**Results for crystals with the half-Heusler structure: lattice parameter a, minimum optical phonon frequency and maximum zone-centre phonon frequency without LO shift**

For 10 crystals with the half-Heusler structure, the table gives the lattice parameter a, minimum optical phonon frequency and maximum zone-centre phonon frequency without LO shift. The values come from calculations with SevenNet-l3i5, carried out in SevenNet.

```
crystal,a (Å),min. optical phonon at Γ (cm⁻¹),"max. phonon at Γ, no LO shift (cm⁻¹)"
AlCoNi,5.4336,214.4,306.4
HfNiSi,5.8106,211.3,276.9
RuSiGe,5.7968,169.1,271.8
NaLiS,6.2004,219.4,253.4
HfRuSi,6.0264,84.7,253.3
AlCoAg,5.9273,154.3,223.9
MnNiSb,5.8933,161.0,206.2
MnCoSe,5.6282,115.6,199.7
ScNiBi,6.2534,154.2,196.5
LuNiBi,6.4042,111.3,165.1
```

On the whole, the crystals with the higher minimum optical phonon frequency are also those with the higher maximum zone-centre phonon frequency without LO shift. One exception is ScNiBi. Its minimum optical phonon frequency of 154.2 cm⁻¹ exceeds the 84.7 cm⁻¹ of HfRuSi, but its maximum zone-centre phonon frequency without LO shift (196.5 cm⁻¹) is lower than that of HfRuSi (253.3 cm⁻¹). Of all crystals in the table, NaLiS has the highest minimum optical phonon frequency, at 219.4 cm⁻¹. The lowest minimum optical phonon frequency belongs to HfRuSi, at 84.7 cm⁻¹.